Here I have collected density of states near the Fermi level and defect formation energy for 10 point defects in crystals that contain titanium. All values were calculated with PBEsol, using the unnamed code.

```json
[
  {"crystal": "Ti7TaC4", "crystal structure": "R3m", "defect": "Ti vacancy (site 3 of 3), cell of 23 atoms", "DOS within 0.4 eV of the Fermi level (states/eV per atom)": 0.61, "defect formation energy (eV)": 4.82},
  {"crystal": "Ti4HgPbC2", "crystal structure": "P-6m2", "defect": "Ti vacancy (site 2 of 2), cell of 31 atoms", "DOS within 0.4 eV of the Fermi level (states/eV per atom)": 0.53, "defect formation energy (eV)": 4.73},
  {"crystal": "Ti4Ni3PtSi4", "crystal structure": "Pm", "defect": "Si vacancy (site 1 of 4), cell of 23 atoms", "DOS within 0.4 eV of the Fermi level (states/eV per atom)": 0.68, "defect formation energy (eV)": 4.07},
  {"crystal": "Ti", "crystal structure": "P6/mmm", "defect": "Ti interstitial, cell of 37 atoms", "DOS within 0.4 eV of the Fermi level (states/eV per atom)": 1.12, "defect formation energy (eV)": 3.89},
  {"crystal": "ZrTiH2", "crystal structure": "Pmmm", "defect": "Zr vacancy, cell of 31 atoms", "DOS within 0.4 eV of the Fermi level (states/eV per atom)": 0.62, "defect formation energy (eV)": 2.46},
  {"crystal": "Ti2SiGe", "crystal structure": "Pm", "defect": "Si vacancy (site 4 of 4), cell of 31 atoms", "DOS within 0.4 eV of the Fermi level (states/eV per atom)": 0.67, "defect formation energy (eV)": 2.30},
  {"crystal": "TiPtSi2", "crystal structure": "Pm", "defect": "Si-on-Pt antisite (next to 6 Si and 4 Ti), cell of 32 atoms", "DOS within 0.4 eV of the Fermi level (states/eV per atom)": 0.60, "defect formation energy (eV)": 1.90},
  {"crystal": "HfTiSi3Ge", "crystal structure": "C2", "defect": "Hf-on-Ge antisite, cell of 36 atoms", "DOS within 0.4 eV of the Fermi level (states/eV per atom)": 0.39, "defect formation energy (eV)": 1.26},
  {"crystal": "Hf3Ti2Ga3", "crystal structure": "P6_3/mcm", "defect": "Hf-on-Ti antisite, cell of 32 atoms", "DOS within 0.4 eV of the Fermi level (states/eV per atom)": 0.85, "defect formation energy (eV)": 0.20},
  {"crystal": "TiWO4", "crystal structure": "Pnc2", "defect": "Ti-on-W antisite, cell of 24 atoms", "DOS within 0.4 eV of the Fermi level (states/eV per atom)": 0.49, "defect formation energy (eV)": -4.00}
]
```

In this table I see no clear relation between defect formation energy and density of states near the Fermi level. Of all entries, the Ti vacancy in Ti7TaC4 shows the highest defect formation energy (4.82 eV) and the Ti-on-W antisite in TiWO4 the lowest (-4.00 eV).

The defect energies are for neutral defects, with atoms exchanged with the pure elements.